### Density of states near the Fermi level and net spin moment per atom of films with (110) faces that contain cobalt

The table lists 6 films with (110) faces that contain cobalt with their density of states near the Fermi level and net spin moment per atom. We calculate all values with PBE in GPAW with local orbitals.

\begin{tabular}{lrrrr}
\hline
crystal & crystal structure & film & DOS within 0.2 eV of the Fermi level (states/eV per atom) & net moment per atom (μB) \\
\hline
FeCo(110) & CsCl type & 10.0 Å & 0.7 & 2.251 \\
CoRu2Sn(110) & Heusler & 8.8 Å & 1.6 & 0.757 \\
Al2CoRh(110) & P4/mmm & 8.3 Å & 0.5 & 0.076 \\
MnGaCo2(110) & Heusler & 6.1 Å & 0.9 & 1.183 \\
FeCo3(110) & P4/mmm & 3.5 Å & 1.2 & 2.134 \\
CoCu3(110) & Fm-3m & 6.1 Å & 1.0 & 0.425 \\
\hline
\end{tabular}

The density of states near the Fermi level neither rises nor falls in any clear way with the net spin moment per atom here. Al2CoRh(110) shows the lowest density of states near the Fermi level, 0.5 states/eV per atom. CoRu2Sn(110) shows the highest, 1.6 states/eV per atom.